Table of maximum atomic spin moment and surface energy for films with (0001) faces that contain oxygen

The table below lists maximum atomic spin moment and surface energy for 9 films with (0001) faces that contain oxygen, calculated with PBE in VASP 6.6.1.

| crystal | crystal structure | film | max. spin moment of an atom (μB) | surface energy (J/m²) |
|---|---|---|---|---|
| Ni2O3(0001) | R-3c | 8.8 Å | 1.320 | 0.76 |
| TiCoO3(0001) | R-3 | 14.0 Å | 2.567 | 0.72 |
| V2O3(0001) | R-3c | 9.6 Å | 1.779 | 1.43 |
| Gd2O3(0001) | P-3m1 | 11.9 Å | 6.772 | 0.71 |
| TiNiO3(0001) | R-3 | 13.8 Å | 1.517 | 1.39 |
| GdH3O3(0001) | P6_3/m | 3.6 Å | 6.777 | 0.18 |
| Eu2O3(0001) | P-3m1 | 11.9 Å | 6.089 | 0.63 |
| Pr2O3(0001) | P-3m1 | 6.0 Å | 1.893 | 0.63 |
| PrH3O3(0001) | P6_3/m | 7.5 Å | 1.932 | 0.51 |

GdH3O3(0001) has the largest maximum atomic spin moment here, at 6.777 μB, and Ni2O3(0001) the smallest, at 1.320 μB. In most pairs of crystals, the one with the higher surface energy has the smaller maximum atomic spin moment. For Gd2O3(0001) and PrH3O3(0001) the order is different: Gd2O3(0001) has the higher surface energy (0.71 J/m² versus 0.51 J/m²), while its maximum atomic spin moment (6.772 μB) is larger than that of PrH3O3(0001) (1.932 μB).